Using SevenNet-l3i5 in SevenNet, we calculated the density, mean nearest-neighbour distance and Poisson's ratio of 6 crystals that contain yttrium, and the results are listed below.

| crystal | density (g/cm³) | mean nearest-neighbour distance (Å) | Poisson's ratio |
|---|---|---|---|
| LuYZrTa (Pmm2) | 9.0 | 3.102 | 0.3745 |
| Y4InCu3 (Im-3m) | 6.0 | 3.099 | 0.3368 |
| ErYCu2 (Heusler) | 7.7 | 2.993 | 0.3440 |
| KYF4 (R-3m) | 3.4 | 2.326 | 0.2672 |
| LaYAl2O6 (Fm-3m) | 5.9 | 2.040 | 0.2502 |
| Y2AsPO8 (I-4m2) | 4.4 | 1.753 | 0.3178 |

On the whole, Poisson's ratio and density go together here: where the Poisson's ratio is higher, the density is usually higher too. Counterexample: KYF4, Poisson's ratio 0.2672, density 3.4 g/cm³, against LaYAl2O6, Poisson's ratio 0.2502, density 5.9 g/cm³. The Poisson's ratio is higher for KYF4, the density lower. The highest Poisson's ratio in the table belongs to LuYZrTa (0.3745). The lowest Poisson's ratio belongs to LaYAl2O6 (0.2502).